**Crystals of space group R3m that contain tin, calculated densities of states near the Fermi level**

For 11 crystals of space group R3m that contain tin, the densities of states near the Fermi level were calculated with r2SCAN in VASP and are given in the table. All calculations use structures relaxed earlier with PBE. Mean atomic mass comes from the formula alone, not from the calculations.

```
crystal,DOS within 0.2 eV of the Fermi level (states/eV per atom),mean atomic mass (u)
Fe3GeSn,0.599,71.78
HgSnBiAs,0.404,150.80
HgSnTeS,0.392,119.74
SnPbBiP,0.387,141.47
In3Pd3Sn2,0.379,112.64
Ni3PtSn4,0.368,105.75
Cu3Ag3Sn2,0.224,93.96
Al4SnC2,0.215,35.81
Li3ZnSn,0.206,40.98
Li2MgGe2Sn,0.118,50.36
Si2Ge5Sn,0.030,67.25
```

The highest density of states near the Fermi level in the table belongs to Fe3GeSn (0.599 states/eV per atom), the lowest to Si2Ge5Sn (0.030 states/eV per atom). The tendency is clear but not strict: a higher mean atomic mass usually means a higher density of states near the Fermi level. SnPbBiP goes against this: its mean atomic mass is higher than that of Fe3GeSn (141.47 u against 71.78 u), yet its density of states near the Fermi level is lower (0.387 states/eV per atom against 0.599 states/eV per atom).